Unnamed-code calculations with PBEsol gave the density of states near the Fermi level and change in volume per atom of the 7 point defects in crystals that contain carbon in the table.

```
crystal     crystal structure                      defect  DOS within 0.4 eV of the Fermi level (states/eV per atom)  change in volume (%)
ZrTa6C7                  R-3m                    5.56% Mo                                                       0.31                -0.330
Zr2NbC2N                P-3m1  Ta-doped, cell of 24 atoms                                                       0.27                -0.094
TaSiC2                    R3m  Ga-doped, cell of 64 atoms                                                       0.33                 0.560
Ti5Al2C3                 R-3m  Sn-doped, cell of 40 atoms                                                       0.34                 0.565
Hf2Ta3NbC6                 Pm   B-doped, cell of 24 atoms                                                       0.28                 0.742
Ti8C5                    R-3m                    3.12% Zr                                                       0.51                 1.040
Nb2Cr2CN                 P4mm  Cl-doped, cell of 24 atoms                                                       0.53                 3.977
```

In this table, a higher density of states near the Fermi level usually comes with a larger change in volume per atom. Not every pair fits. Although the density of states near the Fermi level of Ga-doped TaSiC2 is higher than that of B-doped Hf2Ta3NbC6 (0.33 states/eV per atom, 0.28 states/eV per atom), its change in volume per atom, 0.560 %, is smaller than the 0.742 % of B-doped Hf2Ta3NbC6.